### Table of densities of states near the Fermi level: crystals of space group P4mm

For this table we calculated the densities of states near the Fermi level of 6 crystals of space group P4mm, using BLYP as implemented in Quantum ESPRESSO. The geometries going into these calculations come from a prior relaxation with r2SCAN. Mean atomic masses are taken from the formulas and are not part of the calculated output.

```
crystal	DOS within 0.2 eV of the Fermi level (states/eV per atom)	mean atomic mass (u)
Ti2Cu5AgW2	0.65	89
TiNi3Ru3Mo	0.79	78
Ti2Ta2Cu5Ag	0.80	88
TiIr3Ru3Mo	0.85	128
Ta2NbRu4W	0.94	130
TiCo3Ru3Mo	1.15	78
```

If you compare mean atomic mass with density of states near the Fermi level row by row, no consistent trend shows up. If you sort by density of states near the Fermi level, TiCo3Ru3Mo comes out on top with 1.15 states/eV per atom, while Ti2Cu5AgW2 sits at the bottom with 0.65 states/eV per atom.